Collected here are the densities of 18 crystals of space group P-6m2, as obtained from PBE calculations in VASP. The mean atomic mass follows from the chemical formula alone and is not a result of the calculations.

| crystal | density (g/cm³) | mean atomic mass (u) |
|---|---|---|
| FePt2 | 14.0 | 148.67 |
| Hf3Ta2F | 13.1 | 152.73 |
| IrWGe4 | 10.1 | 111.10 |
| EuAlIr | 9.2 | 123.72 |
| ZrPd3Ge2 | 8.6 | 92.62 |
| PdGe5 | 7.0 | 78.26 |
| Hf4Al3Cl | 5.9 | 103.79 |
| Ga4SbAs | 5.8 | 79.26 |
| In3B2As | 5.8 | 73.50 |
| MgRuO | 5.8 | 47.12 |
| Zr2Cl | 5.7 | 72.63 |
| ZrNbSe3 | 5.5 | 84.21 |
| Zn2SnO | 5.2 | 66.37 |
| AlIn3N2 | 5.0 | 66.58 |
| K2In2Ag3 | 4.1 | 90.21 |
| ScSbS3 | 3.8 | 52.58 |
| Si7B | 3.2 | 25.93 |
| SiBN | 2.8 | 17.63 |

Where the density is higher, the mean atomic mass is mostly higher too. Against this trend, MgRuO has a higher density than K2In2Ag3 (5.8 g/cm³ and 4.1 g/cm³), but a mean atomic mass that is lower, 47.12 u as opposed to 90.21 u.

Despite having heavier atoms, K2In2Ag3 is less dense than MgRuO. This follows entirely from the room those atoms occupy: 36.5 Å³ per atom, whereas MgRuO needs only 13.6 Å³. Averaged over the 3 crystals that contain boron, the density is 3.9 g/cm³. For the remaining crystals the mean is 7.3 g/cm³. Close in density (5.9 g/cm³ and 5.8 g/cm³), the crystals Hf4Al3Cl and MgRuO are far apart in mean atomic mass, at 103.79 u and 47.12 u. At one end of the range lies FePt2, with a density of 14.0 g/cm³. At the other lies SiBN, with 2.8 g/cm³.